Comparison of copper interstitials in crystals that contain oxygen by maximum shift of a host atom and maximum gap near the Fermi level

Below are the maximum shift of a host atom and maximum gap near the Fermi level of 12 copper interstitials in crystals that contain oxygen, obtained from r2SCAN calculations in VASP.

```json
[
  {"crystal": "AgReO4", "crystal structure": "I4_1/a", "defect": "Cu interstitial, cell of 25 atoms", "max. shift of a host atom (Å)": 0.480, "max. gap near the Fermi level (eV)": 1.51},
  {"crystal": "MgO", "crystal structure": "wurtzite", "defect": "Cu interstitial, cell of 37 atoms", "max. shift of a host atom (Å)": 0.152, "max. gap near the Fermi level (eV)": 2.04},
  {"crystal": "TaNbO5", "crystal structure": "Immm", "defect": "Cu interstitial, cell of 29 atoms", "max. shift of a host atom (Å)": 0.537, "max. gap near the Fermi level (eV)": 0.70},
  {"crystal": "ZrHfTiGeO8", "crystal structure": "I-4", "defect": "Cu interstitial, cell of 25 atoms", "max. shift of a host atom (Å)": 0.371, "max. gap near the Fermi level (eV)": 1.37},
  {"crystal": "ThSO", "crystal structure": "P4/nmm", "defect": "Cu interstitial, cell of 25 atoms", "max. shift of a host atom (Å)": 0.054, "max. gap near the Fermi level (eV)": 1.18},
  {"crystal": "Si3GeO8", "crystal structure": "C2", "defect": "Cu interstitial, cell of 25 atoms", "max. shift of a host atom (Å)": 0.867, "max. gap near the Fermi level (eV)": 1.86},
  {"crystal": "NaTlO2", "crystal structure": "R-3m", "defect": "Cu interstitial, cell of 29 atoms", "max. shift of a host atom (Å)": 0.689, "max. gap near the Fermi level (eV)": 0.48},
  {"crystal": "Ca2PbO4", "crystal structure": "Pbam", "defect": "Cu interstitial, cell of 29 atoms", "max. shift of a host atom (Å)": 0.738, "max. gap near the Fermi level (eV)": 0.62},
  {"crystal": "Mg2TiGeO6", "crystal structure": "R3", "defect": "Cu interstitial, cell of 41 atoms", "max. shift of a host atom (Å)": 0.299, "max. gap near the Fermi level (eV)": 1.17},
  {"crystal": "GaInCu2O4", "crystal structure": "P-3m1", "defect": "Cu interstitial, cell of 33 atoms", "max. shift of a host atom (Å)": 0.354, "max. gap near the Fermi level (eV)": 0.47},
  {"crystal": "MnH4Cl2O2", "crystal structure": "C2/m", "defect": "Cu interstitial, cell of 37 atoms", "max. shift of a host atom (Å)": 1.072, "max. gap near the Fermi level (eV)": 2.49},
  {"crystal": "CdO", "crystal structure": "wurtzite", "defect": "Cu interstitial, cell of 37 atoms", "max. shift of a host atom (Å)": 1.088, "max. gap near the Fermi level (eV)": 0.36}
]
```

Across the table, the maximum gap near the Fermi level varies without evident dependence on the maximum shift of a host atom.